Sheets that contain antimony and their layer spacing and work function

The layer spacing and work function shown here for 7 sheets that contain antimony were obtained by calculation, with r2SCAN+D3(BJ) as the method and VASP as the program.

| crystal | form | layer spacing (Å) | work function (eV) |
|---|---|---|---|
| VSbS4 | 2 layers | 5.810 | 5.8 |
| InSbSe3 | 2 layers | 9.519 | 5.5 |
| NbSbSe4 | 2 layers | 6.184 | 5.4 |
| InSbTe3 | 2 layers | 10.253 | 5.2 |
| SrSbSe2F | 2 layers | 14.303 | 4.9 |
| GaSb | parallel, Sb over Sb | 9.547 | 4.4 |
| AlSb | 2 layers | 9.627 | 4.2 |

Of all the crystals listed, VSbS4 has the largest work function (5.8 eV) and AlSb the smallest (4.2 eV). There is an inverse tendency here: a larger layer spacing usually comes with a smaller work function.

The tendency does not always hold. For InSbTe3 the layer spacing is 10.253 Å, for GaSb it is 9.547 Å. The work function of InSbTe3 is 5.2 eV, which is larger than the 4.4 eV of GaSb. With layer spacings of 9.519 Å and 9.627 Å, InSbSe3 and AlSb are nearly level, whereas their work functions of 5.5 eV and 4.2 eV are not.